Listed below are distance to the site's neighbours and change in volume per atom of 9 point defects in crystals that contain sulfur. All values were calculated with PBE using VASP.

| crystal | crystal structure | defect | mean distance to neighbours (Å) | change in volume (%) |
|---|---|---|---|---|
| NaTa2AgS6 | C2/m | W-doped, cell of 30 atoms | 2.54 | −0.85 |
| ZnS | zinc blende | 12.5% P | 2.33 | 0.22 |
| CdS | wurtzite | 12.5% As, −0.8% biaxial strain in the (0001) plane | 2.62 | 1.73 |
| Al2CS | R3m | 25% Ge | 2.06 | 6.15 |
| NaMo3S3 | P6_3/m | Cd-doped, cell of 28 atoms | 3.37 | 0.57 |
| Mg2SeS | F-43m | P-doped, cell of 32 atoms | 2.55 | 0.63 |
| GeS | R3m | 6.25% Sb, −3% biaxial strain in the (0001) plane | 2.74 | 7.16 |
| Zn2SeS | P-4m2 | 12.5% Al, +0.5% biaxial strain in the (001) plane | 2.41 | 1.70 |
| Zn2CdS3 | P3m1 | 3.7% As | 2.48 | 0.48 |

At the ends of the change in volume per atom range stand W-doped NaTa2AgS6, with −0.85 %, and GeS with 6.25% Sb, with 7.16 %. The table shows no clear tendency connecting distance to the site's neighbours with change in volume per atom.